**Distance to the site's neighbours, maximum gap near the Fermi level and change in volume per atom across point defects in crystals that contain silicon**

The table below holds calculated values of distance to the site's neighbours, maximum gap near the Fermi level and change in volume per atom for 13 point defects in crystals that contain silicon. All of them come from r2SCAN runs in the unnamed plane-wave code.

```
crystal     crystal structure                      defect  mean distance to neighbours (Å)  max. gap near the Fermi level (eV)  change in volume (%)
Si5Ge3                  P-43m  As-doped, cell of 64 atoms                            2.433                               0.742                   0.0
Mg2Si2AsP3                 C2  Te-doped, cell of 32 atoms                            2.722                               1.465                   2.1
ZnAg2SiTe4                I-4  Sb-doped, cell of 40 atoms                            2.640                               0.942                  −0.2
SnSiO4                   Cmmm                    12.5% Ga                            1.982                               2.960                   1.7
SiC                       R3m                    3.57% Sb                            2.052                               2.024                   1.6
Si3N4                  P6_3/m                    16.7% Nb                            1.974                               1.529                   8.3
Si                       Cmcm  Mo-doped, cell of 36 atoms                            2.450                               0.474                   1.2
BaSi2                    Pnma                     3.12% F                            2.591                               0.573                  −0.5
ZnSiP2                  I-42d  Hg-doped, cell of 40 atoms                            2.505                               1.568                   1.1
SiN2                     Pa-3   B-doped, cell of 48 atoms                            1.857                               5.406                  −1.0
Si3GeO8                  C2/m                     4.17% F                            1.953                               3.518                   2.4
Ba2SiTe4               P2_1/m  Sr-doped, cell of 28 atoms                            3.503                               1.467                  −0.9
ZrSiO4               I4_1/amd  Sb-doped, cell of 48 atoms                            2.243                               2.534                   0.5
```

- The table shows a tendency for the maximum gap near the Fermi level to decrease as the distance to the site's neighbours increases.
- Sr-doped Ba2SiTe4 breaks the pattern relative to Mo-doped Si. Its distance to the site's neighbours is larger (3.503 Å against 2.450 Å), and still its maximum gap near the Fermi level is larger (1.467 eV against 0.474 eV).
- The maximum gap near the Fermi level ranges from 0.474 eV for Mo-doped Si to 5.406 eV for B-doped SiN2.